The table below lists the minimum direct gap and surface energy of 10 films with (100) faces, all calculated with PBEsol in VASP.

```
crystal	crystal structure	film	minimum direct gap (eV)	surface energy (J/m²)
Rb5Sr2Bi3(100)	I4/mmm	5.9 Å	0.33	0.234
LiSnSb(100)	Cmc2_1	6.4 Å	0.52	0.421
HgGeSe2(100)	Pmn2_1	9.8 Å	0.55	0.395
BaCdAsF(100)	P4/nmm	6.6 Å	0.76	0.699
Ag3AsS4(100)	Pmn2_1	7.7 Å	1.41	0.298
NbNO(100)	I4_1md	7.8 Å	1.54	0.802
CuAgS(100)	Cmcm	5.8 Å	1.64	0.379
HfTiO4(100)	P2_1	4.9 Å	2.77	1.313
BaSrZr2O6(100)	I-42m	5.8 Å	3.81	1.023
Al2O3(100)	C2/m	5.7 Å	4.32	0.712
```

On the whole, a larger minimum direct gap goes along with a higher surface energy in this set. The trend breaks for Ag3AsS4(100) relative to LiSnSb(100), where a larger minimum direct gap (1.41 eV rather than 0.52 eV) comes with a surface energy that is lower, namely 0.298 J/m² rather than 0.421 J/m². CuAgS(100) versus BaCdAsF(100) breaks the pattern too. Although CuAgS(100) is the one with the larger minimum direct gap (1.64 eV, where BaCdAsF(100) has 0.76 eV), its surface energy is lower, with 0.379 J/m² for CuAgS(100) compared with 0.699 J/m² for BaCdAsF(100). Looking at the minimum direct gap, the extremes are Al2O3(100) at 4.32 eV and Rb5Sr2Bi3(100) at 0.33 eV.